Density, volume per atom and formation energy of crystals that contain phosphorus

This data set lists the density, volume per atom and formation energy of 16 crystals that contain phosphorus, all calculated with PET-MAD-S 1.6 in UPET.

| crystal | density (g/cm³) | volume per atom (Å³) | formation energy (eV/atom) |
|---|---|---|---|
| NaPF6 (Fm-3m) | 2.4 | 14.50 | -2.9673 |
| ZnSiP2 (P-4m2) | 3.4 | 18.91 | -0.3660 |
| AlAuPt10AsP (Pmm2) | 17.3 | 15.65 | -0.3844 |
| AlIn3B2P6 (Cm) | 4.1 | 19.64 | -0.1407 |
| Al2In2Sb2AsP (Pm) | 4.7 | 28.00 | -0.3101 |
| GaIn2BiP2 (P3m1) | 5.7 | 27.60 | -0.2420 |
| Al3Ga4P7 (R3m) | 3.4 | 20.35 | -0.6145 |
| Cd4PTe2Br (Pmm2) | 5.2 | 32.63 | -0.5279 |
| Al3Ga3As2P4 (Cm) | 3.7 | 21.19 | -0.5915 |
| Ga6PN5 (Cm) | 5.7 | 12.62 | -0.5034 |
| RbBaInP2 (P-4m2) | 3.2 | 40.95 | -0.4635 |
| Ca3Hg3AsP2 (P-62m) | 6.9 | 22.97 | -0.6607 |
| Cu3AsP (P-6m2) | 5.8 | 17.05 | 0.1550 |
| Al2GaInP4 (P3m1) | 3.5 | 21.72 | -0.5617 |
| Al2In6SbAsP6 (Cm) | 4.6 | 25.61 | -0.4046 |
| GaBPN (Pmn2_1) | 4.5 | 11.66 | -0.5081 |

Comparing the volume per atom with the formation energy across the table, no clear pattern appears. Of all crystals in the table, RbBaInP2 has the largest volume per atom (40.95 Å³) and GaBPN the smallest (11.66 Å³). If the table is split into the 6 crystals that contain indium and the rest, the mean volume per atom is 27.25 Å³ for the first group and 18.75 Å³ for the second.